## Values of Debye temperature and elastic constant C44 for crystals of four elements

Calculated Debye temperature and elastic constant C44 are given here for 11 crystals of four elements. The method is PBEsol, and the program is VASP 6.6.1.

```
crystal,elastic Debye temperature (K),C44 (GPa)
CsGeBrCl2 (P4/mmm),213.3,10
CsNaGeF6 (F-43m),230.0,15
ZnCd3SeS3 (R3m),231.4,17
Hg2GeSnAs4 (I-4),215.4,35
Al2GaBiAs2 (I-4m2),279.3,39
BaGaGeH (P3m1),313.9,44
Ba2FeWO6 (Fm-3m),436.4,88
CaTaNO2 (P4/mmm),592.6,97
Sr3ZrTi2O9 (P-3m1),636.6,116
Hf2MoC2N (I4mm),574.7,139
Al2GaBN4 (I-42m),924.4,203
```

The Debye temperature is highest for Al2GaBN4 (924.4 K). It is lowest for CsGeBrCl2 (213.3 K). In most pairs of crystals, the one with the higher elastic constant C44 also has the higher Debye temperature. The tendency fails for Hg2GeSnAs4 and CsNaGeF6. The elastic constant C44 is 35 GPa for Hg2GeSnAs4 and 15 GPa for CsNaGeF6. The Debye temperature is 215.4 K for Hg2GeSnAs4 and 230.0 K for CsNaGeF6, so that of Hg2GeSnAs4 is lower.